For 10 crystals of space group P-6m2, the table gives the maximum atomic spin moment and density of states near the Fermi level obtained from PBE calculations in CP2K. Relaxation of the crystal structures had been done beforehand with PBEsol. Unlike the other columns, the mean atomic mass comes from the formula rather than from the calculations.

```
crystal    max. spin moment of an atom (μB)  DOS within 0.2 eV of the Fermi level (states/eV per atom)  mean atomic mass (u)
MnGa2SiO6                             4.329                                                      0.134                    32
Sc2MnSO3                              4.602                                                      0.225                    32
Nb4CrN5                               0.000                                                      0.288                    49
Co6WMo                                0.334                                                      0.690                    79
Sc2CoSnO6                             2.749                                                      0.210                    36
MnGa2GeO6                             4.319                                                      0.101                    36
Ti2VCo2Ge                             0.000                                                      1.419                    56
Ti2Te2O                               0.000                                                      1.028                    73
Mn2AlAs3                              3.375                                                      0.547                    60
Ca3TiAs2C                             0.000                                                      1.047                    47
```

Of the entries, 4 contain manganese, and their mean maximum atomic spin moment is 4.156 μB, compared with 0.514 μB for the remaining crystals. In general, a larger maximum atomic spin moment goes with a lower density of states near the Fermi level in this table. Compare Sc2MnSO3 and MnGa2GeO6. Although the maximum atomic spin moment of Sc2MnSO3 is larger (4.602 μB against 4.319 μB), its density of states near the Fermi level (0.225 states/eV per atom) is higher than the 0.101 states/eV per atom of MnGa2GeO6.